## Films with (10-10) faces that contain tellurium and their band gap, ionisation energy, surface energy and electron affinity

This table covers 6 films with (10-10) faces that contain tellurium. For each, it gives the band gap, ionisation energy, surface energy and electron affinity. We calculated them with PBE in VASP.

| crystal | crystal structure | film | band gap (eV) | ionisation energy (eV) | surface energy (J/m²) | electron affinity (eV) |
|---|---|---|---|---|---|---|
| SnPb2Te2Se(10-10) | P-3m1 | 15.7 Å | 0.5 | 4.4 | 0.29 | 3.9 |
| HgTe(10-10) | P3_221 | 11.0 Å | 0.9 | 5.1 | 0.13 | 4.2 |
| ZnTe(10-10) | wurtzite | 15.1 Å | 1.5 | 5.2 | 0.21 | 3.7 |
| CdTe(10-10) | wurtzite | 8.1 Å | 1.4 | 5.3 | 0.18 | 4.0 |
| MgTe(10-10) | P6_422 | 14.2 Å | 1.6 | 5.7 | 0.32 | 4.1 |
| Pb3Te2Se(10-10) | P-3m1 | 7.9 Å | 0.6 | 4.7 | 0.31 | 4.0 |

There is a trend between the ionisation energy and the band gap. Crystals with a higher ionisation energy mostly show a larger band gap. CdTe(10-10) and ZnTe(10-10) break the pattern. The ionisation energy is 5.3 eV for CdTe(10-10) and 5.2 eV for ZnTe(10-10). The band gap is 1.4 eV for CdTe(10-10) and 1.5 eV for ZnTe(10-10), so that of CdTe(10-10) is smaller.